Listed: 6 crystals with the bcc structure, with their mean nearest-neighbour distance, Fermi velocity and elastic constant C12 from SCAN calculations in VASP 6.6.1.

```
crystal  mean nearest-neighbour distance (Å)  mean Fermi velocity (×10⁵ m/s)  C12 (GPa)
Fe                                     2.462                            4.08     170.65
Mo                                     2.726                            8.53     159.71
Au                                     2.812                           14.65     168.77
Ta                                     2.834                            6.39     170.07
Nb                                     2.869                            5.71     140.08
In                                     3.260                           15.46      36.82
```

Crystals with a higher elastic constant C12 mostly have a smaller mean nearest-neighbour distance. Ta and Mo go against this. Ta has the higher elastic constant C12 (170.07 GPa against 159.71 GPa), yet its mean nearest-neighbour distance is larger: 2.834 Å against 2.726 Å.